Calculated outward shift of the neighbours, maximum shift of a host atom and gap between filled and empty levels for 11 point defects in crystals that contain selenium. Method PBEsol, program VASP.

```
crystal	crystal structure	defect	mean outward shift of neighbours (Å)	max. shift of a host atom (Å)	gap between filled and empty levels (eV)
CdPbTeSe	R3m	Te vacancy, +3% biaxial strain in the (0001) plane, cell of 27 atoms	-0.133	0.51	0.028
Na6AsPSe8	P-4	Na vacancy (site 1 of 4), cell of 31 atoms	-0.101	0.45	0.000
Sb4Se5S	–	Se vacancy (site 1 of 3), sheet, cell of 19 atoms	-0.165	0.31	0.000
BeSe	wurtzite	Se vacancy, −3% biaxial strain in the (0001) plane, cell of 35 atoms	-0.254	0.30	2.292
Zn6TeSe3S2	Pm	Zn vacancy (site 1 of 6), cell of 23 atoms	-0.151	0.29	0.000
Sb2Te2Se	–	Sb vacancy, sheet, cell of 34 atoms	-0.071	0.17	0.000
Hg4Te3Se	P-43m	Se-on-Te antisite, cell of 32 atoms	-0.117	0.12	0.000
MgZnSe2	P3m1	Zn-on-Mg antisite (site 2 of 3), cell of 36 atoms	-0.093	0.11	1.518
Zn2SeS	R3m	Se-on-S antisite (site 2 of 2), cell of 32 atoms	0.079	0.11	1.393
Zn3SeS2	C222_1	Se-on-S antisite (site 2 of 2), cell of 24 atoms	0.083	0.09	1.731
AlCuSe2	I-42d	Cu-on-Al antisite, cell of 32 atoms	-0.034	0.09	0.000
```

Where the maximum shift of a host atom is larger, the outward shift of the neighbours is mostly smaller. The Te vacancy in CdPbTeSe and the Se vacancy in BeSe go against the trend. Maximum shift of a host atom: 0.51 Å and 0.30 Å. Outward shift of the neighbours: -0.133 Å and -0.254 Å, so the outward shift of the neighbours of the Te vacancy in CdPbTeSe is larger. The 4 crystals that contain zinc average -0.020 Å in outward shift of the neighbours. The others average -0.125 Å.